## Computed mean nearest-neighbour distance and surface energy of films with (110) faces that contain nitrogen

The following table gives the mean nearest-neighbour distance and surface energy for 7 films with (110) faces that contain nitrogen. These values come from CHGNet 0.3.0 calculations carried out in the chgnet package.

```json
[
  {"crystal": "Si2N2O(110)", "crystal structure": "Cmc2_1", "film": "14.1 Å", "mean nearest-neighbour distance (Å)": 1.672, "surface energy (J/m²)": 1.57},
  {"crystal": "ScInN2(110)", "crystal structure": "P4/mmm", "film": "4.6 Å", "mean nearest-neighbour distance (Å)": 2.178, "surface energy (J/m²)": 0.35},
  {"crystal": "ScN(110)", "crystal structure": "rock salt", "film": "6.4 Å", "mean nearest-neighbour distance (Å)": 2.096, "surface energy (J/m²)": 1.46},
  {"crystal": "ScAlGaN3(110)", "crystal structure": "I4mm", "film": "4.3 Å", "mean nearest-neighbour distance (Å)": 2.022, "surface energy (J/m²)": 0.41},
  {"crystal": "AlN(110)", "crystal structure": "zinc blende", "film": "10.8 Å", "mean nearest-neighbour distance (Å)": 1.860, "surface energy (J/m²)": 1.65},
  {"crystal": "InN(110)", "crystal structure": "zinc blende", "film": "8.9 Å", "mean nearest-neighbour distance (Å)": 2.137, "surface energy (J/m²)": 0.71},
  {"crystal": "NaSi2N3(110)", "crystal structure": "Cmc2_1", "film": "14.3 Å", "mean nearest-neighbour distance (Å)": 1.826, "surface energy (J/m²)": 1.13}
]
```

Values of the surface energy lie between 0.35 J/m², for ScInN2(110), and 1.65 J/m², for AlN(110). The mean nearest-neighbour distance mostly decreases as the surface energy increases. The trend does not hold for ScN(110) and ScAlGaN3(110). Although the surface energy of ScN(110) is higher (1.46 J/m² compared with 0.41 J/m²), its mean nearest-neighbour distance is larger, at 2.096 Å against 2.022 Å. Crystals that contain scandium, 3 in number, have a mean surface energy of 0.74 J/m², whereas the others have one of 1.26 J/m².